Calculated band gaps for crystals that contain beryllium

Using GPAW 26.7.0 and HSE06@PBE, the band gaps were calculated for 9 crystals that contain beryllium, as listed in the table below. Before these calculations, all structures had been relaxed with r2SCAN. The column for the mean atomic mass is taken from the formula rather than from the calculations.

| crystal | structure | mean atomic mass (u) | band gap (eV) |
|---|---|---|---|
| BeF2 | fluorite | 15.67 | 8.6 |
| La2BeSb2Te | P-6m2 | 109.66 | 1.3 |
| BeCd4Te3Se2 | Cm | 99.94 | 1.3 |
| BeSiN2 | Pna2_1 | 16.28 | 6.6 |
| Ba2BeN2 | I4/mmm | 62.34 | 1.7 |
| ZnBe2H6 | C222 | 9.94 | 6.6 |
| MgBe3Te4 | P-43m | 70.22 | 2.8 |
| Zn3Be2HgS6 | P3m1 | 50.59 | 1.9 |
| CaBe2As2 | P-3m1 | 41.59 | 1.4 |

The 3 crystals that contain tellurium have a mean band gap of 1.8 eV, the others one of 4.5 eV. A higher mean atomic mass tends to come with a smaller band gap in this table. MgBe3Te4 does not fit this tendency. Its mean atomic mass is higher than that of CaBe2As2 (70.22 u against 41.59 u), yet its band gap is larger (2.8 eV against 1.4 eV).